**Point defects in crystals that contain silicon, gap between filled and empty levels and maximum atomic spin moment from calculation**

Listed are 9 point defects in crystals that contain silicon with their gap between filled and empty levels and maximum atomic spin moment, as calculated with r2SCAN in the unnamed plane-wave code.

| crystal | crystal structure | defect | gap between filled and empty levels (eV) | max. spin moment of an atom (μB) |
|---|---|---|---|---|
| SiO2 | I-42d | Br-doped, cell of 24 atoms | 1.402 | 0.1 |
| Bi2SiO5 | Cmc2_1 | Ti-doped, cell of 32 atoms | 0.831 | 0.7 |
| SiGe5N8 | I-4 | N vacancy (next to 2 Ge and 1 Si), cell of 27 atoms | 0.330 | 0.1 |
| Si5GeN8 | R-3m | Si vacancy (6-fold site), cell of 27 atoms | 0.000 | 0.5 |
| ZnAl6SiN8 | Pm | Al interstitial, cell of 33 atoms | 0.202 | 0.0 |
| SiC | zinc blende | In-doped, cell of 54 atoms | 0.000 | 0.1 |
| Si3N4 | P31c | Na-doped, cell of 56 atoms | 0.186 | 0.5 |
| SiGeSnN4 | P2_1/m | Ga-doped, cell of 28 atoms | 0.000 | 0.2 |
| ZnSiO3 | R-3 | In-doped, cell of 40 atoms | 0.000 | 0.1 |

Here gap between filled and empty levels gives no clear indication of maximum atomic spin moment. The 3 crystals that contain oxygen have a mean gap between filled and empty levels of 0.744 eV, the others one of 0.120 eV.